### Computed elastic constant C33, density, minimum optical phonon frequency and Fermi velocity for crystals that contain gold

The elastic constant C33, density, minimum optical phonon frequency and Fermi velocity shown here for 8 crystals that contain gold come from PBEsol calculations run in VASP 6.6.1.

| crystal | C33 (GPa) | density (g/cm³) | min. optical phonon at Γ (cm⁻¹) | mean Fermi velocity (×10⁵ m/s) |
|---|---|---|---|---|
| AuHg (NiAs type) | 198.07 | 14.8 | 71.28 | 11.59 |
| NiAu2Sn (P4/mmm) | 176.54 | 14.5 | 24.63 | 5.13 |
| ScAu2 (I4/mmm) | 257.91 | 13.6 | 97.86 | 5.76 |
| InAu2 (I4/mmm) | 236.90 | 15.1 | 84.01 | 11.05 |
| InAuPd2 (P4/mmm) | 220.83 | 13.4 | 100.73 | 6.36 |
| InAuPdSb (P3m1) | 172.12 | 10.7 | 75.56 | 8.45 |
| InCuAu2 (I4/mmm) | 152.19 | 14.3 | 67.33 | 13.24 |
| AuPd2Sn (P4/mmm) | 196.47 | 13.3 | 87.03 | 4.45 |

The elastic constant C33 and the minimum optical phonon frequency mostly move together, so a higher elastic constant C33 usually means a higher minimum optical phonon frequency. AuHg doesn't follow this tendency: its elastic constant C33 is higher than that of InAuPdSb (198.07 GPa against 172.12 GPa), yet its minimum optical phonon frequency is lower (71.28 cm⁻¹ against 75.56 cm⁻¹). The minimum optical phonon frequency ranges from 24.63 cm⁻¹ for NiAu2Sn up to 100.73 cm⁻¹ for InAuPd2.